Table of longitudinal speed of sound, Debye temperature and Poisson's ratio for crystals of space group R32

Listed below are 12 crystals of space group R32. Their longitudinal speed of sound, Debye temperature and Poisson's ratio were calculated in MACE 0.3.16 with MACE-MPA-0. The mean atomic mass is not a calculated result. It follows from the formula.

| crystal | longitudinal speed of sound (km/s) | elastic Debye temperature (K) | mean atomic mass (u) | Poisson's ratio |
|---|---|---|---|---|
| LiCuBi2O6 | 4.1 | 300.79 | 58 | 0.318 |
| ZrCdO3 | 5.4 | 336.86 | 50 | 0.376 |
| AlInS3 | 5.6 | 338.41 | 48 | 0.339 |
| ZnSnO3 | 5.9 | 406.62 | 46 | 0.357 |
| BaSc2B2O7 | 6.0 | 335.66 | 30 | 0.382 |
| LaSc2BO6 | 6.1 | 427.49 | 34 | 0.347 |
| ScInB2O6 | 7.5 | 616.17 | 28 | 0.292 |
| VCrO3 | 8.0 | 614.67 | 30 | 0.332 |
| CrMo2N3 | 8.2 | 693.93 | 48 | 0.300 |
| AlGaO3 | 8.6 | 750.13 | 29 | 0.277 |
| AlGaB2O6 | 9.2 | 838.86 | 21 | 0.263 |
| MgSiO3 | 9.8 | 893.19 | 20 | 0.260 |

Poisson's ratio ranges from 0.260 for MgSiO3 to 0.382 for BaSc2B2O7. Where Poisson's ratio is higher, Debye temperature is mostly lower. An exception is ZnSnO3: its Poisson's ratio is higher than that of LiCuBi2O6 (0.357 against 0.318), yet its Debye temperature is higher (406.62 K against 300.79 K). Mean Poisson's ratio: 0.293 for the 3 crystals that contain aluminium, 0.329 for the rest.